# Sulfur vacancies: maximum shift of a host atom and maximum gap near the Fermi level

Calculations with r2SCAN in the unnamed plane-wave code gave the maximum shift of a host atom and maximum gap near the Fermi level shown here for 11 sulfur vacancies.

\begin{tabular}{lrrrr}
\hline
crystal & crystal structure & defect & max. shift of a host atom (Å) & max. gap near the Fermi level (eV) \\
\hline
Al2S3 & Cc & S vacancy (site 1 of 3), cell of 29 atoms & 1.1 & 3.217 \\
Ga2SeS2 & I4\_1md & S vacancy, cell of 39 atoms & 1.0 & 2.286 \\
SrSnS3 & Pnma & S vacancy (next to 2 Sn), cell of 39 atoms & 0.8 & 1.054 \\
MgZn3Hg2S6 & Cm & S vacancy (site 5 of 6), cell of 23 atoms & 0.8 & 1.548 \\
Zn4SeS3 & P3m1 & S vacancy (site 2 of 3), cell of 31 atoms & 0.6 & 1.630 \\
Zn2Cd2HgS5 & R3m & S vacancy (next to 3 Cd and 1 Zn), cell of 29 atoms & 0.5 & 1.181 \\
MnS & R-3m & S vacancy, cell of 27 atoms & 0.4 & 1.068 \\
Pb7TeSeS5 & R3m & S vacancy (site 3 of 5), cell of 41 atoms & 0.2 & 0.573 \\
Mg3Zn2S5 & I4/mmm & S vacancy (next to 4 Mg and 2 Zn), cell of 49 atoms & 0.1 & 0.869 \\
NbReMoS6 & – & S vacancy (next to 2 Nb and 1 Re), sheet, cell of 26 atoms & 0.1 & 0.923 \\
W2MoSeS5 & – & S vacancy (site 3 of 5), sheet, cell of 26 atoms & 0.1 & 0.941 \\
\hline
\end{tabular}

Of all entries, the S vacancy in Al2S3 has the largest maximum gap near the Fermi level, 3.217 eV, and the S vacancy in Pb7TeSeS5 the smallest maximum gap near the Fermi level, 0.573 eV. A larger maximum shift of a host atom mostly goes with a larger maximum gap near the Fermi level in this set. The tendency does not hold in every case. Compare the S vacancy in SrSnS3 and the S vacancy in Zn2Cd2HgS5: the former has the larger maximum shift of a host atom (0.8 Å against 0.5 Å), but its maximum gap near the Fermi level is smaller (1.054 eV against 1.181 eV).